Computed effective hole mass and band gap for single layers

For 8 single layers, the effective hole mass and band gap were computed with r2SCAN using GPAW, and the results are given in the table.

```
crystal       hole mass (mₑ)  band gap (eV)
Al4Te2SeS               0.23            1.7
ZrPtSe3S                0.35            0.8
Pb2TeS                  0.43            1.3
GaBi2SbTe6              0.44            0.5
PdPtSe2S2               0.88            1.5
MgBr2                   1.38            5.1
ZrPt2Se2S4              2.16            1.4
W2Mo2Te4SeS3            5.03            1.2
```

Among these crystals, W2Mo2Te4SeS3 shows the largest effective hole mass (5.03 mₑ), while Al4Te2SeS shows the smallest (0.23 mₑ). For the crystals listed, the effective hole mass varies without any clear dependence on the band gap.